Crystals that contain gallium and their estimated Vickers hardness and formation energy

The table lists the estimated Vickers hardness and formation energy of 14 crystals that contain gallium. All values were calculated with PBEsol in the unnamed plane-wave code.

```
crystal              estimated Vickers hardness (GPa)  formation energy (eV/atom)
Ga3InB2P6 (C2)                                   9.70                      -0.248
Ga7BP8 (Pm)                                      8.80                      -0.352
Ga3In2As5 (C2)                                   5.08                      -0.260
Ga2InAs3 (I-4m2)                                 5.33                      -0.256
AlGaInN3 (P3m1)                                 12.36                      -0.589
Al2Ga4As3P3 (Pm)                                 6.93                      -0.400
Al2Ga3InAsN5 (P3)                               12.22                      -0.592
Al2Ga4Sb3As3 (P3m1)                              5.13                      -0.214
AlGa5As3PN2 (Pm)                                 7.05                      -0.198
Ga4BSb2As3 (R3m)                                 6.15                      -0.067
AlGa2In2P5 (Cm)                                  6.28                      -0.348
Ga5InSb6 (P3m1)                                  4.18                      -0.087
Al2GaInB2Sb6 (C2)                                4.76                       0.218
AlGaIn4P6 (P3m1)                                 5.34                      -0.271
```

The formation energy is highest for Al2GaInB2Sb6, at 0.218 eV/atom. It is lowest for Al2Ga3InAsN5, at -0.592 eV/atom. In most cases, a higher formation energy comes with a lower estimated Vickers hardness.

Ga3InB2P6 and AlGa2In2P5 break the pattern. The formation energy is -0.248 eV/atom for Ga3InB2P6 and -0.348 eV/atom for AlGa2In2P5. The estimated Vickers hardness is 9.70 GPa for Ga3InB2P6 and 6.28 GPa for AlGa2In2P5, so that of Ga3InB2P6 is higher. AlGa5As3PN2 likewise goes against the tendency when set beside Ga3In2As5. Its formation energy of -0.198 eV/atom exceeds the -0.260 eV/atom of Ga3In2As5. However, the estimated Vickers hardness of AlGa5As3PN2 is higher: 7.05 GPa, against 5.08 GPa for Ga3In2As5. Among these crystals, 4 contain antimony. Their mean formation energy is -0.037 eV/atom. For the rest it is -0.351 eV/atom.